## Crystals that contain aluminium: computed band gaps

For 17 crystals that contain aluminium, the band gaps were calculated with GLLB-SC using GPAW. The values are given below. The structures used were not relaxed with the present method but had been relaxed earlier with PBE. Unlike the other columns, the mean atomic mass is taken from the formula rather than from the calculations.

```
crystal            band gap (eV)  mean atomic mass (u)
AlGaIn2As4 (Cm)            0.491                  78.3
NbAlFe2 (Heusler)          0.675                  57.9
InAlSb2 (P3m1)             0.768                  96.3
AlAuAsI (R3m)              1.718                 106.4
Sc2AlN3 (I4/mmm)           1.721                  26.5
InAlN2 (R3m)               1.749                  42.5
InAlN2 (I-42d)             2.473                  42.5
Ga3AlN4 (Pc)               3.674                  36.5
AlInO3 (P6_3/mmc)          4.380                  38.0
GaAlN2 (Cm)                4.382                  31.2
AlInO3 (R3c)               4.383                  38.0
ScAl4BN6 (P3m1)            4.461                  20.6
Mg3Al2N4 (C2/c)            4.775                  20.3
ScAlN2 (P3m1)              5.430                  25.0
ScAl2N3 (Cm)               5.854                  23.5
ScAl7N8 (Pm)               6.128                  21.6
AlN (wurtzite)             6.248                  20.5
```

The largest band gap in the table is found for AlN (6.248 eV), and the smallest band gap for AlGaIn2As4 (0.491 eV). Mean atomic mass and band gap run roughly against each other: the crystals with a higher mean atomic mass mostly have a smaller band gap. A counterexample is given by AlInO3 (P6_3/mmc) and Sc2AlN3. Although AlInO3 (P6_3/mmc) has the higher mean atomic mass (38.0 u against 26.5 u), a larger band gap is obtained for it (4.380 eV against 1.721 eV).